### Crystals of space group P4/mmm: volume per atom, density, bulk modulus and Young's modulus

The table collects PET-OMat-S results from UPET for the volume per atom, density, bulk modulus and Young's modulus of 10 crystals of space group P4/mmm.

| crystal | volume per atom (Å³) | density (g/cm³) | bulk modulus (GPa) | Young's modulus (GPa) |
|---|---|---|---|---|
| Mn2Al3Co | 12.7 | 5.450 | 150.3 | 228.4 |
| MgSnS2 | 21.9 | 3.929 | 63.2 | 84.2 |
| Mn2AlCo4Ge | 11.6 | 7.938 | 217.6 | 270.2 |
| ZnPd | 14.5 | 9.867 | 139.1 | 137.0 |
| AgSb | 23.1 | 8.270 | 64.3 | 23.7 |
| GaAuRe2 | 15.3 | 17.330 | 226.9 | 223.4 |
| MnFe3Pt2 | 12.8 | 13.282 | 229.2 | 302.0 |
| CoNiSi4 | 12.9 | 4.918 | 150.9 | 134.7 |
| Al2AsP | 17.5 | 3.788 | 96.6 | 118.3 |
| ZnPt6Sn | 15.9 | 17.660 | 198.6 | 144.8 |

- The highest bulk modulus belongs to MnFe3Pt2, with 229.2 GPa. At the other end, the bulk modulus of MgSnS2 is lowest, with 63.2 GPa.
- Crystals with a higher bulk modulus tend to have a higher Young's modulus as well, although the trend is not strict.
- ZnPt6Sn departs from this trend: its bulk modulus is higher than that of Mn2Al3Co (198.6 GPa against 150.3 GPa), yet its Young's modulus is lower (144.8 GPa against 228.4 GPa).
- The mean bulk modulus is 199.0 GPa among the 3 crystals that contain manganese and 134.2 GPa among the others.